For 9 point defects in crystals that contain sulfur, the gap between filled and empty levels, defect formation energy and maximum shift of a host atom were calculated with PBE using the unnamed code, and the results are given below.

| crystal | crystal structure | defect | gap between filled and empty levels (eV) | defect formation energy (eV) | max. shift of a host atom (Å) |
|---|---|---|---|---|---|
| MgCd2Te2S | I-4m2 | Te-on-Cd antisite, cell of 30 atoms | 0.06 | 2.56 | 0.4 |
| Zn4Te2SeS | Cm | Te-on-S antisite, cell of 32 atoms | 1.06 | 0.65 | 0.2 |
| Cd3Hg2SeS4 | R3m | Se-on-S antisite (site 3 of 4), cell of 30 atoms | 0.04 | -0.04 | 0.1 |
| Ge4Te3S | Cm | H interstitial, cell of 33 atoms | 0.00 | 1.00 | 1.0 |
| WMoS4 | – | W-on-Mo antisite, sheet, cell of 36 atoms | 1.69 | 0.19 | 0.0 |
| TiSn3SeS7 | – | Se-on-S antisite (site 3 of 5), sheet, cell of 36 atoms | 0.50 | 0.12 | 0.0 |
| MgZn3Hg2S6 | Cm | S vacancy (site 5 of 6), cell of 23 atoms | 1.24 | 1.58 | 0.7 |
| Al2S3 | Cc | S vacancy (site 1 of 3), cell of 29 atoms | 2.67 | 2.69 | 1.1 |
| In4Se3S3 | R32 | H interstitial, cell of 31 atoms | 0.00 | 0.56 | 0.4 |

The highest defect formation energy in the table belongs to the S vacancy in Al2S3 (2.69 eV), the lowest to the Se-on-S antisite in Cd3Hg2SeS4 (-0.04 eV). In this table, defect formation energy and maximum shift of a host atom tend to rise together. The Te-on-Cd antisite in MgCd2Te2S has a higher defect formation energy than the H interstitial in Ge4Te3S (2.56 eV against 1.00 eV), yet its maximum shift of a host atom is smaller: 0.4 Å against 1.0 Å. A mean defect formation energy of 0.32 eV holds for the 4 crystals that contain selenium, and a mean of 1.60 eV for all others.

Each defect is neutral, and its energy is defined by exchange of atoms with the pure elements.